Ionisation energy and minimum direct gap of sheets that contain tin

Calculations with PBE in Quantum ESPRESSO 7.5 give the ionisation energy and minimum direct gap of the 10 sheets that contain tin listed in the table below.

```
crystal      ionisation energy (eV)  minimum direct gap (eV)
SnPbF8                        10.36                    2.442
CdSnCl6                        7.98                    2.958
HgSnCl4                        6.87                    2.201
Zr2SnS6                        6.66                    1.115
HfSnS4                         6.62                    0.970
GeSnSe2S2                      6.12                    0.664
SnSe2                          6.05                    1.092
Si4Sn2As3P3                    5.50                    1.711
SnBiSbTe4                      5.05                    0.830
SnSb2Te4                       4.94                    0.827
```

The minimum direct gap spans a range from 0.664 eV for GeSnSe2S2 up to 2.958 eV for CdSnCl6. Crystals with a higher ionisation energy tend to have a larger minimum direct gap as well, though the rule is not without exceptions. Exceptions exist, and HfSnS4 and Si4Sn2As3P3 provide one. Although HfSnS4 has the higher ionisation energy of the two, 6.62 eV against 5.50 eV, its minimum direct gap of 0.970 eV is smaller than that of Si4Sn2As3P3, 1.711 eV. It is useful to split the table. The 3 crystals that contain sulfur average 0.916 eV in minimum direct gap, while the others average 1.723 eV.